Sulfur vacancies, calculated gap between filled and empty levels and defect formation energy

9 sulfur vacancies. Columns: gap between filled and empty levels and defect formation energy. Values calculated with PBEsol, run in Quantum ESPRESSO 7.5.

| crystal | crystal structure | defect | gap between filled and empty levels (eV) | defect formation energy (eV) |
|---|---|---|---|---|
| As2S3 | – | S vacancy (site 1 of 6), sheet, cell of 19 atoms | 2.0 | 0.54 |
| Ag2GeS3 | Cmc2_1 | S vacancy (next to 1 Ge), cell of 35 atoms | 0.8 | 1.18 |
| HfSnS4 | Imma | S vacancy (next to 1 Hf and 2 Sn), cell of 23 atoms | 0.2 | 1.29 |
| Sr2SnS4 | Ama2 | S vacancy (3-fold site), cell of 27 atoms | 2.0 | 1.49 |
| SiSn3S8 | – | S vacancy (site 2 of 3), sheet, cell of 23 atoms | 0.5 | 1.50 |
| ZnCd2SeS2 | P3m1 | S vacancy (site 3 of 4), cell of 35 atoms | 0.6 | 2.88 |
| Zn3CdSe2S2 | Cmm2 | S vacancy, cell of 31 atoms | 1.7 | 3.10 |
| Rb2S | Pnma | S vacancy, cell of 23 atoms | 0.5 | 3.85 |
| MgZn2CdS4 | Amm2 | S vacancy (next to 2 Mg and 2 Zn), cell of 31 atoms | 1.7 | 4.03 |

The defect formation energy of the S vacancy in Sr2SnS4 (1.49 eV) is close to that of the S vacancy in SiSn3S8 (1.50 eV), but their gap between filled and empty levels values are 2.0 eV and 0.5 eV. In this set, gap between filled and empty levels does not follow defect formation energy in any clear way.

All defects are neutral, and defect energies are given for exchange of atoms with the pure elements.